Band gaps for a set of crystals that contain zinc

For 10 crystals that contain zinc, the table gives the band gaps as calculated with GLLB-SC. The calculations were run in GPAW 26.7.0. The crystal structures were relaxed beforehand with a different method, PBEsol. Unlike the other columns, the mean atomic mass was not calculated but taken from the formula.

| crystal | structure | mean atomic mass (u) | band gap (eV) |
|---|---|---|---|
| Mg3ZnO4 | Pm-3m | 25 | 4.3 |
| Zn2AlGa3O8 | R-3m | 35 | 5.1 |
| Zn3SeS2 | R3 | 57 | 3.2 |
| Zn2SeS | R3m | 60 | 2.7 |
| CdZnS2 | P-6m2 | 60 | 1.4 |
| ZnCd2S3 | Imm2 | 64 | 2.6 |
| Mg3ZnCd2Se6 | Cm | 70 | 2.9 |
| Zn2Cd2Te2SeS | P3m1 | 90 | 1.4 |
| ZnCdTe2 | P-4m2 | 108 | 1.6 |
| ZnCdTe2 | R3m | 108 | 1.4 |

Crystals with a higher mean atomic mass mostly have a smaller band gap. This does not hold for Mg3ZnCd2Se6 and CdZnS2. Although Mg3ZnCd2Se6 has a higher mean atomic mass, 70 u against 60 u, its band gap of 2.9 eV is larger than the 1.4 eV of CdZnS2. On average, the band gap is 1.9 eV for the 6 crystals that contain cadmium and 3.8 eV for the remaining ones.